For 10 crystals of space group Amm2, the formation energy, mean nearest-neighbour distance and band gap were calculated with PBE, using the unnamed code, and are summarised in the table.

```
crystal,formation energy (eV/atom),mean nearest-neighbour distance (Å),band gap (eV)
Ba2NbBiO6,-2.3924,2.15,1.114
Sr2NbBiO6,-2.4194,2.04,3.343
WMoSi3Ge,-0.3024,2.62,0.000
Ca2NbBiO6,-2.4228,2.02,3.176
ZrTiCr2Fe2,-0.1656,2.52,0.000
Ni3PtSi2Ge2,-0.3304,2.42,0.000
Hf3SnO8,-2.9171,2.05,2.828
Ba4ZrHfTi2O12,-3.1963,2.15,2.420
GaInP2,-0.3167,2.44,0.807
MgBe3O4,-2.5836,1.67,5.272
```

A larger band gap mostly goes with a smaller mean nearest-neighbour distance. The tendency does not hold for Sr2NbBiO6 compared with Ca2NbBiO6. With band gap values of 3.343 eV and 3.176 eV, their mean nearest-neighbour distances are 2.04 Å and 2.02 Å, so the mean nearest-neighbour distance of Sr2NbBiO6 is larger. For WMoSi3Ge, a mean nearest-neighbour distance of 2.62 Å is obtained, the largest in the table. The smallest, 1.67 Å, is obtained for MgBe3O4.